Crystals with the Heusler structure: density, formation energy, maximum zone-centre phonon frequency without LO shift and lattice parameter a

Calculations with PET-MAD-S 1.6 in UPET supply the density, formation energy, maximum zone-centre phonon frequency without LO shift and lattice parameter a of 6 crystals with the Heusler structure, and these values make up the table below.

```
crystal,density (g/cm³),formation energy (eV/atom),"max. phonon at Γ, no LO shift (cm⁻¹)",a (Å)
Li2MgSn,3.59,-0.3737,348,6.619
Li2CdPb,7.07,-0.3062,288,6.793
CdAg2Sn,9.21,0.0812,100,6.855
AlRu2Mo,9.52,-0.3754,301,6.097
Zn2CuAu,11.49,-0.1690,166,6.092
PtRu2W,16.45,0.1674,161,6.167
```

On the whole, crystals with a higher formation energy have a lower maximum zone-centre phonon frequency without LO shift. One exception is Li2MgSn. Its formation energy of -0.3737 eV/atom exceeds the -0.3754 eV/atom of AlRu2Mo, while its maximum zone-centre phonon frequency without LO shift, at 348 cm⁻¹, is higher than that of AlRu2Mo, at 301 cm⁻¹. Of the crystals in the table, PtRu2W has the highest formation energy, at 0.1674 eV/atom, and AlRu2Mo the lowest, at -0.3754 eV/atom.